Calculated outward shift of the neighbours, defect formation energy and maximum shift of a host atom of indium vacancies

The table summarizes MACE-MPA-0+D3(BJ) results from MACE for the outward shift of the neighbours, defect formation energy and maximum shift of a host atom of 21 indium vacancies.

| crystal | crystal structure | defect | mean outward shift of neighbours (Å) | defect formation energy (eV) | max. shift of a host atom (Å) |
|---|---|---|---|---|---|
| InSb | zinc blende | In vacancy, cell of 31 atoms | -0.50 | 1.01 | 0.50 |
| Y2InN3 | Immm | In vacancy, cell of 29 atoms | 0.16 | 3.44 | 0.20 |
| GaInTeSe | R3m | In vacancy, +1% biaxial strain in the (0001) plane, cell of 27 atoms | -0.57 | 1.97 | 0.92 |
| Mg3In2SiO8 | Cm | In vacancy (site 1 of 2), cell of 27 atoms | 0.20 | 8.33 | 0.46 |
| TaInO4 | P2/c | In vacancy, cell of 23 atoms | 0.03 | 9.36 | 0.38 |
| In3AsP2 | P3m1 | In vacancy (next to 3 As and 1 P), cell of 23 atoms | -0.34 | 2.32 | 0.39 |
| GaInTe2 | P-6m2 | In vacancy, cell of 31 atoms | -0.62 | 1.61 | 1.03 |
| Al2In2BAs5 | Cm | In vacancy (site 2 of 2), cell of 29 atoms | -0.37 | 1.76 | 0.47 |
| Sc3InN4 | Pmmm | In vacancy, cell of 31 atoms | 0.06 | 3.64 | 0.12 |
| In4TeSe2S | P3m1 | In vacancy (site 3 of 4), cell of 31 atoms | -0.72 | 2.41 | 1.12 |
| ScInN2 | Amm2 | In vacancy (site 2 of 3), cell of 23 atoms | 0.08 | 3.61 | 0.17 |
| Sc3AlIn2N6 | P4mm | In vacancy (site 2 of 2), cell of 47 atoms | 0.04 | 3.22 | 0.17 |
| AlGaInN3 | Imm2 | In vacancy, cell of 29 atoms | 0.03 | 5.56 | 0.18 |
| Al3In2Sb3P2 | R3m | In vacancy (next to 4 P), cell of 29 atoms | -0.13 | 3.26 | 0.17 |
| YInO3 | R32 | In vacancy, cell of 29 atoms | 0.27 | 8.11 | 0.35 |
| GaIn3Te4 | P3m1 | In vacancy (site 1 of 3), cell of 31 atoms | -0.60 | 1.81 | 1.24 |
| ScAl2In3N6 | P3m1 | In vacancy (site 2 of 3), cell of 35 atoms | 0.02 | 5.73 | 0.22 |
| Ga2In3Sb2As3 | R3m | In vacancy (next to 1 As and 3 Sb), cell of 29 atoms | -0.52 | 0.69 | 0.56 |
| AlGa2InO6 | R3 | In vacancy, cell of 39 atoms | 0.06 | 7.82 | 0.27 |
| GaInCu2O4 | P-3m1 | In vacancy, cell of 31 atoms | 0.09 | 5.07 | 0.09 |
| Al3In2SbAs4 | R3m | In vacancy (next to 3 As and 1 Sb), cell of 29 atoms | -0.41 | 2.04 | 0.43 |

- The outward shift of the neighbours and the maximum shift of a host atom tend to run counter to each other, with a larger outward shift of the neighbours generally accompanied by a smaller maximum shift of a host atom.
- The In vacancy in Mg3In2SiO8 does not fit this tendency: its outward shift of the neighbours is larger than that of the In vacancy in Al3In2Sb3P2 (0.20 Å against -0.13 Å), yet its maximum shift of a host atom is larger (0.46 Å against 0.17 Å).
- A similar case is the In vacancy in YInO3 compared with the In vacancy in Sc3AlIn2N6. Although the outward shift of the neighbours of the In vacancy in YInO3 is larger (0.27 Å versus 0.04 Å), its maximum shift of a host atom is larger, at 0.35 Å compared with 0.17 Å.

Here the defects carry no charge, and their energies assume that atoms are exchanged with the pure elements.